Listed here are 15 crystals of the WC type together with their volume per atom, lattice parameter c and Fermi velocity. The values come from PBEsol calculations run in VASP.

\begin{tabular}{lrrr}
\hline
crystal & volume per atom (Å³) & c (Å) & mean Fermi velocity (×10⁵ m/s) \\
\hline
ErSc & 26.31 & 5.394 & 0.7 \\
TiNi & 13.16 & 4.037 & 2.2 \\
TiCo & 12.94 & 3.758 & 2.2 \\
TiN & 9.56 & 2.675 & 2.8 \\
LuY & 29.46 & 5.473 & 2.9 \\
NbCo & 13.85 & 4.192 & 3.2 \\
ZrN & 12.08 & 2.893 & 3.2 \\
AuRu & 15.16 & 4.596 & 3.3 \\
CoW & 13.07 & 4.163 & 3.4 \\
CrN & 7.85 & 2.575 & 3.4 \\
HfN & 11.64 & 2.876 & 3.5 \\
HfGa & 18.74 & 4.591 & 4.0 \\
LiAl & 15.92 & 4.601 & 9.3 \\
PbSb & 28.11 & 5.805 & 11.2 \\
CdAg & 18.22 & 4.698 & 12.2 \\
\hline
\end{tabular}

There is no clear connection between the lattice parameter c and the Fermi velocity of these crystals. Of all entries, ErSc shows the lowest Fermi velocity, 0.7 ×10⁵ m/s, while CdAg shows the highest, 12.2 ×10⁵ m/s. For AuRu and LiAl, the lattice parameter c is almost the same (4.596 Å against 4.601 Å), whereas the Fermi velocity differs clearly (3.3 ×10⁵ m/s against 9.3 ×10⁵ m/s). Consider TiN 2.8 ×10⁵ m/s, ZrN 3.2 ×10⁵ m/s, HfN 3.5 ×10⁵ m/s. Here a single element moves down its group, and each step gives a higher value of the Fermi velocity.